## Point defects in crystals that contain oxygen: gap between filled and empty levels, maximum atomic spin moment and maximum shift of a host atom

The following table gives gap between filled and empty levels, maximum atomic spin moment and maximum shift of a host atom for 10 point defects in crystals that contain oxygen. These are calculated values, obtained with Quantum ESPRESSO 7.5 at the LDA level.

```
crystal    crystal structure                               defect  gap between filled and empty levels (eV)  max. spin moment of an atom (μB)  max. shift of a host atom (Å)
MgO2                    Pa-3         Mg vacancy, cell of 23 atoms                                       0.0                             0.139                            0.1
AgTcO4                I4_1/a         Ag vacancy, cell of 23 atoms                                       0.0                             0.188                            0.1
ZnCdO2                 P-4m2     F interstitial, cell of 33 atoms                                       0.0                             0.199                            1.5
NaLiNb2O6                 R3    Nb interstitial, cell of 41 atoms                                       0.0                             0.202                            2.1
LiGaO2                  R-3m  Li-on-Ga antisite, cell of 28 atoms                                       0.0                             0.203                            0.1
Si2CO6                    C2     H interstitial, cell of 37 atoms                                       1.3                             0.249                            0.9
Na3ClO                 Pm-3m         Na vacancy, cell of 34 atoms                                       0.0                             0.281                            0.5
BaAu2O4               I4_1/a         Au vacancy, cell of 27 atoms                                       0.0                             0.378                            0.3
HfO2                P4_2/nmc         Hf vacancy, cell of 23 atoms                                       0.0                             0.523                            0.2
Sr2TiMnO6               I4/m  Mn-on-Ti antisite, cell of 40 atoms                                       0.2                             2.276                            0.2
```

Comparing gap between filled and empty levels with maximum shift of a host atom across the table shows no obvious pattern.